## Net spin moment per atom and density of states near the Fermi level of films that contain iron

The table below lists net spin moment per atom and density of states near the Fermi level for 7 films that contain iron, all calculated with PBEsol in FLEUR. The crystal structures had been relaxed with PBE before these calculations.

```
crystal	crystal structure	film	net moment per atom (μB)	DOS within 0.2 eV of the Fermi level (states/eV per atom)
FeNi6(100)	C2/m	8.2 Å	0.97	1.370
FeCoPt2(110)	Pmmm	4.4 Å	1.50	1.087
FeNi2(111)	–	12 Å, Fe at the surface	1.29	1.470
FeNi(101)	P4/mmm	6.2 Å	1.72	0.941
Fe2Co3(001)	I4/mmm	21.3 Å	2.12	0.721
FeNi3(111)	Cu3Au type	4.1 Å	1.19	1.236
Fe2Ni3(100)	–	7 Å, Ni at the surface	1.50	1.135
```

Of the crystals listed, FeNi2(111) has the highest density of states near the Fermi level, 1.470 states/eV per atom, and Fe2Co3(001) the lowest, 0.721 states/eV per atom. A higher density of states near the Fermi level goes, on the whole, with a smaller net spin moment per atom. FeNi2(111) runs against this tendency: its density of states near the Fermi level of 1.470 states/eV per atom is higher than that of FeNi6(100) (1.370 states/eV per atom), yet its net spin moment per atom, 1.29 μB, is larger than the 0.97 μB of FeNi6(100).